**Mean nearest-neighbour distance and surface energy calculated for films with (100) faces**

The following table gives mean nearest-neighbour distance and surface energy for 18 films with (100) faces. The values were obtained with MACE-MPA-0, as implemented in MACE.

<table>
<tr><th>crystal</th><th>crystal structure</th><th>film</th><th>mean nearest-neighbour distance (Å)</th><th>surface energy (J/m²)</th></tr>
<tr><td>TlNi2S2(100)</td><td>I4/mmm</td><td>7.4 Å</td><td>2.4022</td><td>0.12</td></tr>
<tr><td>Al3InAs4(100)</td><td>I4/mmm</td><td>5.4 Å</td><td>2.6126</td><td>0.18</td></tr>
<tr><td>ScGaO3(100)</td><td>C2/m</td><td>12.7 Å</td><td>1.9047</td><td>0.54</td></tr>
<tr><td>AlB2PN2(100)</td><td>Imm2</td><td>5.3 Å</td><td>1.6290</td><td>0.72</td></tr>
<tr><td>HfSnO4(100)</td><td>Cmmm</td><td>6.8 Å</td><td>2.0264</td><td>0.76</td></tr>
<tr><td>TiO2(100)</td><td>Pbcn</td><td>6.8 Å</td><td>1.8558</td><td>0.99</td></tr>
<tr><td>SrFePdGe2(100)</td><td>I-4m2</td><td>4.2 Å</td><td>2.5757</td><td>1.01</td></tr>
<tr><td>HfTa2O6(100)</td><td>I4/mmm</td><td>5.3 Å</td><td>2.0724</td><td>1.06</td></tr>
<tr><td>NbAs2(100)</td><td>C2/m</td><td>16.2 Å</td><td>2.6243</td><td>1.41</td></tr>
<tr><td>Co2SiGe(100)</td><td>P2_1</td><td>13.4 Å</td><td>2.3340</td><td>1.42</td></tr>
<tr><td>Ti2Si3Ge(100)</td><td>C2</td><td>8.5 Å</td><td>2.5638</td><td>1.67</td></tr>
<tr><td>TiSi(100)</td><td>Cmmm</td><td>9.1 Å</td><td>2.6313</td><td>1.80</td></tr>
<tr><td>Al4Ni3Pt(100)</td><td>Cmmm</td><td>11.6 Å</td><td>2.4877</td><td>1.93</td></tr>
<tr><td>WMoN(100)</td><td>I-4m2</td><td>4.2 Å</td><td>2.0988</td><td>1.95</td></tr>
<tr><td>Pt3W(100)</td><td>I4/mmm</td><td>3.9 Å</td><td>2.6460</td><td>1.96</td></tr>
<tr><td>TaNbP2(100)</td><td>Imm2</td><td>10.0 Å</td><td>2.4977</td><td>2.07</td></tr>
<tr><td>TiNiSi(100)</td><td>Pnma</td><td>12.3 Å</td><td>2.3770</td><td>2.66</td></tr>
<tr><td>NiB(100)</td><td>Cmcm</td><td>8.7 Å</td><td>1.9273</td><td>2.76</td></tr>
</table>

Within this set, knowing the mean nearest-neighbour distance of a crystal says little about its surface energy. Al3InAs4(100) and NbAs2(100) have almost the same mean nearest-neighbour distance (2.6126 Å and 2.6243 Å) but clearly different surface energy (0.18 J/m² and 1.41 J/m²).